We calculated the band gap and volume per atom of 8 crystals of space group P2/m. The method was vdW-DF-C09, and the program was SIESTA. Unlike the other columns, the mean atomic mass follows directly from the formula.

```
crystal	band gap (eV)	volume per atom (Å³)	mean atomic mass (u)
TaPt2SnTe8	0.00	27.65	142.6
ZrPtSe4	0.00	22.60	100.4
TaPt2SnS8	0.00	19.55	78.9
HfPtS4	0.55	19.64	83.6
ZrHf2SnS8	0.00	21.76	68.6
YScIn2N4	1.62	12.82	52.4
SiSeS	0.59	19.62	46.4
LuScIn2N4	1.55	12.53	63.2
```

Of the crystals here, 3 contain tin. For them the mean band gap is 0.00 eV, against 0.86 eV for the others. The band gap and the volume per atom tend to move in opposite ways. A larger band gap usually comes with a smaller volume per atom. Among the departures from this tendency is HfPtS4. Its band gap of 0.55 eV exceeds the 0.00 eV of TaPt2SnS8, whereas its volume per atom (19.64 Å³) is larger than the 19.55 Å³ found for TaPt2SnS8.

Not every crystal here may be possible to make. Calculations of this kind cannot tell, and some are known only on paper.